The following table contains calculated values of maximum shift of a host atom and outward shift of the neighbours for 12 point defects in crystals that contain phosphorus. The calculations were carried out in VASP with r2SCAN.

| crystal | crystal structure | defect | max. shift of a host atom (Å) | mean outward shift of neighbours (Å) |
|---|---|---|---|---|
| Al2InP3 | Pmm2 | Al vacancy (site 3 of 3), cell of 23 atoms | 0.62 | -0.307 |
| Al5B2P7 | Imm2 | Al vacancy (site 1 of 3), cell of 27 atoms | 0.52 | -0.271 |
| In3SbP2 | C222 | P vacancy (site 2 of 3), cell of 23 atoms | 0.52 | -0.229 |
| In2AsP | P3m1 | P vacancy, cell of 35 atoms | 0.69 | -0.221 |
| Al2AsP | Cm | P vacancy (site 3 of 3), cell of 35 atoms | 0.35 | -0.185 |
| GaInP2 | P3m1 | P vacancy (next to 3 Ga and 1 In), cell of 35 atoms | 0.78 | -0.128 |
| Al3SbAsP | P3m1 | Al-on-Sb antisite, cell of 24 atoms | 0.11 | -0.045 |
| TaNb3P4 | Cm | Ta-on-Nb antisite (site 2 of 3), cell of 24 atoms | 0.00 | -0.003 |
| B2PN | P-4m2 | B vacancy, cell of 31 atoms | 0.30 | 0.038 |
| Ga5As3P2 | Imm2 | Ga-on-P antisite, cell of 30 atoms | 0.09 | 0.044 |
| B4AsP3 | Amm2 | B vacancy (next to 1 As and 3 P), cell of 31 atoms | 0.14 | 0.048 |
| OsP2 | Pnnm | Os-on-P antisite, cell of 24 atoms | 0.14 | 0.073 |

The largest outward shift of the neighbours in the table is found for the Os-on-P antisite in OsP2 (0.073 Å), and the smallest outward shift of the neighbours for the Al vacancy in Al2InP3 (-0.307 Å). In general, the maximum shift of a host atom tends to be smaller where the outward shift of the neighbours is larger. This is a tendency, not a strict rule. Not all crystals follow the trend, as the P vacancy in GaInP2 and the Al vacancy in Al5B2P7 show. The outward shift of the neighbours is larger for the P vacancy in GaInP2 (-0.128 Å versus -0.271 Å), but the maximum shift of a host atom of the P vacancy in GaInP2, 0.78 Å, is larger than that of the Al vacancy in Al5B2P7, 0.52 Å. The 4 crystals that contain indium have a mean outward shift of the neighbours of -0.221 Å. For the others, a mean of -0.038 Å is found.